## Results for films that contain sulfur: calculated band gap, electron affinity and ionisation energy

For each of 12 films that contain sulfur, the band gap, electron affinity and ionisation energy given in the table were obtained from LDA calculations carried out with PySCF. Structural relaxation was carried out beforehand with a different method, PBEsol.

| crystal | crystal structure | film | band gap (eV) | electron affinity (eV) | ionisation energy (eV) |
|---|---|---|---|---|---|
| Pb2SeS(11-20) | R-3m | 4.2 Å | 1.48 | 3.55 | 5.0 |
| SnPbSeS(11-20) | R3m | 4.2 Å | 1.22 | 3.73 | 4.9 |
| Pb2TeS(110) | P4/mmm | 6.3 Å | 0.74 | 3.81 | 4.5 |
| Ge2SnS3(11-20) | P3m1 | 5.8 Å | 0.53 | 4.37 | 4.9 |
| CdHgTeS(11-20) | R3m | 8.7 Å | 0.87 | 4.53 | 5.4 |
| Sn3Se2S(10-10) | P-3m1 | 7.2 Å | 0.58 | 4.66 | 5.2 |
| Sn3Te2S(10-10) | P-3m1 | 7.5 Å | 0.44 | 4.71 | 5.1 |
| HgS(10-10) | P3_221 | 8.3 Å | 1.22 | 4.82 | 6.0 |
| In2SeS(100) | Pmn2_1 | 6.1 Å | 0.63 | 5.01 | 5.6 |
| Hg2SeS(110) | – | 9 Å, S at the surface | 0.56 | 5.07 | 5.6 |
| CdS(10-10) | NiAs type | 9.9 Å | 0.60 | 5.27 | 5.9 |
| Ge3S2O4(101) | – | 7 Å, S at the surface | 0.96 | 5.32 | 6.3 |

The data suggest a general tendency: where the ionisation energy is higher, the electron affinity is usually larger too. An exception is Pb2SeS(11-20). Its ionisation energy (5.0 eV) is higher than that of Pb2TeS(110) (4.5 eV), yet its electron affinity, 3.55 eV, is smaller than the 3.81 eV of Pb2TeS(110). The comparison of CdHgTeS(11-20) with Sn3Te2S(10-10) gives a further exception. With 5.4 eV, the ionisation energy of CdHgTeS(11-20) is higher than the 5.1 eV of Sn3Te2S(10-10), whereas the electron affinity of CdHgTeS(11-20), at 4.53 eV, is smaller than that of Sn3Te2S(10-10), at 4.71 eV. Of the crystals in the table, 3 contain lead. Their electron affinity averages 3.70 eV, against 4.86 eV for the others. Among the crystals in the table, Ge3S2O4(101) has the largest electron affinity, at 5.32 eV, and Pb2SeS(11-20) has the smallest electron affinity, at 3.55 eV.